Calculated mean nearest-neighbour distance, formation energy, elastic constant C13 and elastic constant C11 of crystals that contain barium

This table holds calculated values of the mean nearest-neighbour distance, formation energy, elastic constant C13 and elastic constant C11 for 10 crystals that contain barium, obtained with PET-OMat-S+D3(BJ) in UPET.

```
crystal,mean nearest-neighbour distance (Å),formation energy (eV/atom),C13 (GPa),C11 (GPa)
BaBeS2 (P3m1),2.33,-1.04,32,33.4
BaMg2AsP (P4mm),2.67,-0.83,31,81.8
BaCd2AsP (P4mm),2.76,-0.45,29,79.9
BaBeSe2 (P3m1),2.45,-0.85,27,34.1
Ba3Se2S (P-6m2),3.25,-2.07,25,60.2
BaPb2P2 (P-3m1),2.86,-0.34,22,56.4
BaBeTe2 (P3m1),2.66,-0.55,21,33.6
BaCa2AsP (P4mm),2.85,-1.00,21,57.0
BaSr2AsP (P4mm),2.97,-0.87,20,40.1
Ba2PI (R-3m),3.31,-1.57,20,49.4
```

On the whole, the elastic constant C13 falls as the mean nearest-neighbour distance rises, with some exceptions. The tendency does not hold for Ba3Se2S and BaBeTe2. With 3.25 Å against 2.66 Å, Ba3Se2S has the larger mean nearest-neighbour distance, yet its elastic constant C13 is higher: 25 GPa against 21 GPa.

Likewise, BaMg2AsP has a larger mean nearest-neighbour distance than BaBeSe2 (2.67 Å versus 2.45 Å) and still has an elastic constant C13 that is higher, with 31 GPa against 27 GPa. The series BaMg2AsP 31 GPa, BaCa2AsP 21 GPa, BaSr2AsP 20 GPa differs only in one element, taken from successive rows of one group, and the elastic constant C13 falls throughout.